**Volume per atom, density and shear modulus across crystals of space group Pmm2**

For 12 crystals of space group Pmm2, we calculated the volume per atom, density and shear modulus. The calculations used PBE and were carried out in Quantum ESPRESSO.

| crystal | volume per atom (Å³) | density (g/cm³) | shear modulus (GPa) |
|---|---|---|---|
| CaTi2PbO6 | 13.59 | 5.37 | 39.55 |
| SrZrTiPbO6 | 13.89 | 6.34 | 45.23 |
| SrTi2PbO6 | 13.90 | 5.81 | 39.39 |
| CsRbNa4B2O6 | 14.73 | 3.45 | 20.03 |
| Al3BAs2P2 | 19.67 | 3.20 | 50.72 |
| ZnCdSeS | 24.69 | 4.86 | 21.72 |
| AlGaIn2As2P2 | 24.90 | 4.49 | 34.88 |
| AlGaSbP | 25.15 | 4.12 | 36.62 |
| MgCdSeS | 26.37 | 3.90 | 16.85 |
| AlGaIn2As4 | 26.44 | 4.92 | 30.69 |
| CdHgSeS | 28.25 | 6.23 | 15.04 |
| Cd4PTe2Br | 34.06 | 4.97 | 9.31 |

At the top of the shear modulus scale sits Al3BAs2P2, with 50.72 GPa. At the bottom sits Cd4PTe2Br, with 9.31 GPa. In most cases, the crystals with the higher shear modulus show the smaller volume per atom. AlGaSbP and CsRbNa4B2O6 go against this tendency. AlGaSbP has the higher shear modulus, 36.62 GPa against 20.03 GPa. Yet its volume per atom is larger, 25.15 Å³ against 14.73 Å³. The 4 crystals that contain cadmium have a mean shear modulus of 15.73 GPa. The others average 37.14 GPa.